# Computed mean nearest-neighbour distance and formation energy for crystals of three elements

The table lists the mean nearest-neighbour distance and formation energy of 12 crystals of three elements, calculated with PET-OMat-S in UPET.

| crystal | structure | mean nearest-neighbour distance (Å) | formation energy (eV/atom) |
|---|---|---|---|
| TaNb6N7 | R-3 | 2.16 | −0.941 |
| KBeSb | P6_3mc | 2.79 | −0.130 |
| NbAl3Pt2 | Pmc2_1 | 2.58 | −0.662 |
| EuAl2Ga2 | I4/mmm | 2.71 | −0.432 |
| FeNi3B4 | Pm | 1.95 | −0.271 |
| TiTa3C4 | Pmmm | 2.21 | −0.742 |
| TiAl3Ni2 | P-3m1 | 2.55 | −0.320 |
| Ga2PbH2 | P-3m1 | 1.89 | 0.209 |
| CuPtGe2 | Pnnm | 2.54 | −0.225 |
| WSiGe | Cmmm | 2.65 | −0.096 |
| TaRu2W | Heusler | 2.72 | 0.073 |
| Cd3BN3 | P4/mmm | 1.92 | 0.154 |

Across the entries, the formation energy and the mean nearest-neighbour distance varied without a clear pattern between them. Of all entries, Ga2PbH2 gave the highest formation energy (0.209 eV/atom) and TaNb6N7 the lowest (−0.941 eV/atom).